Here we look at 10 iron-doped crystals. Their change in volume per atom and distance to the site's neighbours were calculated with r2SCAN, using the unnamed plane-wave code, and are collected in the table.

| crystal | crystal structure | defect | change in volume (%) | mean distance to neighbours (Å) |
|---|---|---|---|---|
| PtSi | Pnma | Fe-doped, cell of 32 atoms | -1.612 | 2.57 |
| V3Si | Pm-3n | Fe-doped, cell of 32 atoms | -1.160 | 2.70 |
| AgPt3 | Cu3Au type | Fe-doped, cell of 32 atoms | -0.745 | 2.75 |
| EuAl2GaAs | P3m1 | Fe-doped, cell of 30 atoms | -0.665 | 2.65 |
| MnPt7 | Fm-3m | Fe-doped, cell of 32 atoms | -0.258 | 2.76 |
| Rh | fcc | Fe-doped, cell of 27 atoms | -0.257 | 2.67 |
| PbTiO3 | P4mm | Fe-doped, cell of 40 atoms | -0.050 | 2.48 |
| MgCu2O3 | Pmmn | Fe-doped, cell of 48 atoms | 0.505 | 2.05 |
| Mg2VO4 | spinel | Fe-doped, cell of 28 atoms | 0.606 | 1.90 |
| Sr2RuO4 | I4/mmm | Fe-doped, cell of 35 atoms | 1.116 | 2.00 |

On the whole, the change in volume per atom decreases as the distance to the site's neighbours increases. A case that runs against it is Fe-doped MnPt7, whose distance to the site's neighbours of 2.76 Å exceeds the 2.57 Å of Fe-doped PtSi, while its change in volume per atom of -0.258 % is larger than the value for Fe-doped PtSi, -1.612 %. The change in volume per atom ranges from -1.612 % for Fe-doped PtSi up to 1.116 % for Fe-doped Sr2RuO4. If we separate the 4 crystals that contain oxygen from the rest, the mean change in volume per atom is 0.544 % for the first group and -0.783 % for the second.